For 10 crystals of three elements we calculated the minimum direct gaps with PBE0@PBE in GPAW, and the table collects those values. Just so it's clear, the relaxation of the structures was done earlier, with PBE+D3(BJ). Keep in mind that the mean atomic mass comes from the formula, not from the calculations.

```json
[
  {"crystal": "MgPb3I8 (P2/m)", "minimum direct gap (eV)": 3.892, "mean atomic mass (u)": 138},
  {"crystal": "MgCdI4 (C2/m)", "minimum direct gap (eV)": 4.133, "mean atomic mass (u)": 107},
  {"crystal": "LaTeCl (P6_3mc)", "minimum direct gap (eV)": 4.298, "mean atomic mass (u)": 101},
  {"crystal": "Ca4AsI5 (I4/mmm)", "minimum direct gap (eV)": 3.584, "mean atomic mass (u)": 87},
  {"crystal": "Mg4AsI5 (I4/mmm)", "minimum direct gap (eV)": 2.819, "mean atomic mass (u)": 81},
  {"crystal": "ZrIN (Pmmn)", "minimum direct gap (eV)": 3.119, "mean atomic mass (u)": 77},
  {"crystal": "ZrHfS6 (Pm)", "minimum direct gap (eV)": 2.778, "mean atomic mass (u)": 58},
  {"crystal": "ZnSnO2 (Pmm2)", "minimum direct gap (eV)": 2.698, "mean atomic mass (u)": 54},
  {"crystal": "TaPF8 (Cmmm)", "minimum direct gap (eV)": 4.881, "mean atomic mass (u)": 36},
  {"crystal": "InB7N8 (Cmm2)", "minimum direct gap (eV)": 4.880, "mean atomic mass (u)": 19}
]
```

For minimum direct gap, the two ends are TaPF8 at 4.881 eV and ZnSnO2 at 2.698 eV. Mean atomic mass and minimum direct gap don't seem to be connected in any clear way for these crystals.